## Calculated maximum gap near the Fermi level, outward shift of the neighbours, defect formation energy and maximum shift of a host atom of point defects in crystals that contain sulfur

Below are maximum gap near the Fermi level, outward shift of the neighbours, defect formation energy and maximum shift of a host atom for 8 point defects in crystals that contain sulfur. These are calculated values, obtained with PBE in VASP.

| crystal | crystal structure | defect | max. gap near the Fermi level (eV) | mean outward shift of neighbours (Å) | defect formation energy (eV) | max. shift of a host atom (Å) |
|---|---|---|---|---|---|---|
| KInP2S7 | C2 | S vacancy (site 2 of 4), cell of 32 atoms | 1.8 | -0.31 | 0.904 | 0.9 |
| Zn5CdS6 | P3m1 | S vacancy (site 3 of 6), cell of 35 atoms | 1.4 | -0.11 | 3.107 | 0.8 |
| Cd4Se3S | P-43m | S vacancy, cell of 31 atoms | 1.1 | -0.04 | 2.644 | 0.7 |
| ZnS | wurtzite | S vacancy, −0.5% biaxial strain in the (0001) plane, cell of 35 atoms | 2.0 | -0.21 | 1.893 | 0.5 |
| ZnGa4HgS8 | C2 | S vacancy (site 2 of 4), cell of 27 atoms | 1.6 | -0.12 | 2.508 | 0.4 |
| Zn3Cd2S5 | R3m | S-on-Cd antisite (site 1 of 2), cell of 30 atoms | 1.0 | -0.04 | 3.051 | 0.4 |
| Rb4TeS | R-3m | S vacancy, cell of 23 atoms | 1.2 | 0.16 | 3.570 | 0.2 |
| BiSb3Te3S3 | – | S vacancy (next to 1 Bi and 2 Sb), sheet, cell of 19 atoms | 0.4 | 0.01 | 1.242 | 0.1 |

In most cases, the crystal with the larger maximum gap near the Fermi level has the smaller outward shift of the neighbours. Compare the S vacancy in Rb4TeS with the S-on-Cd antisite in Zn3Cd2S5. The maximum gap near the Fermi level is 1.2 eV for the S vacancy in Rb4TeS and 1.0 eV for the S-on-Cd antisite in Zn3Cd2S5. The outward shift of the neighbours is 0.16 Å for the S vacancy in Rb4TeS and -0.04 Å for the S-on-Cd antisite in Zn3Cd2S5, so the S vacancy in Rb4TeS has the larger outward shift of the neighbours despite its larger maximum gap near the Fermi level.